**Crystals with the Heusler structure: lattice parameter a, net spin moment per atom and elastic constant C44**

Below are 12 crystals with the Heusler structure with their lattice parameter a, net spin moment per atom and elastic constant C44. The values come from PBE calculations in the unnamed plane-wave code.

| crystal | a (Å) | net moment per atom (μB) | C44 (GPa) |
|---|---|---|---|
| GdLuIn2 | 7.509 | 1.805 | 44 |
| VNi2Sn | 6.050 | 0.188 | 60 |
| MnNi2Sb | 6.065 | 1.009 | 70 |
| TiAl2Pt | 6.243 | 0.528 | 76 |
| MnRh2Sn | 6.292 | 1.191 | 96 |
| TiCo2Sn | 6.091 | 0.500 | 98 |
| Al2CoPt | 5.975 | 0.273 | 104 |
| TiMnCo2 | 5.842 | 1.234 | 107 |
| Al2CoNi | 5.758 | 0.207 | 128 |
| FeCo2Si | 5.624 | 1.362 | 133 |
| VCo2Si | 5.673 | 0.743 | 134 |
| CrCo2Si | 5.634 | 1.000 | 147 |

Crystals with a higher elastic constant C44 mostly have a smaller lattice parameter a. The tendency does not hold for MnRh2Sn and VNi2Sn. Although MnRh2Sn has the higher elastic constant C44 of the two (96 GPa, 60 GPa), its lattice parameter a of 6.292 Å is larger than the 6.050 Å of VNi2Sn. The extremes of elastic constant C44 are CrCo2Si with 147 GPa and GdLuIn2 with 44 GPa.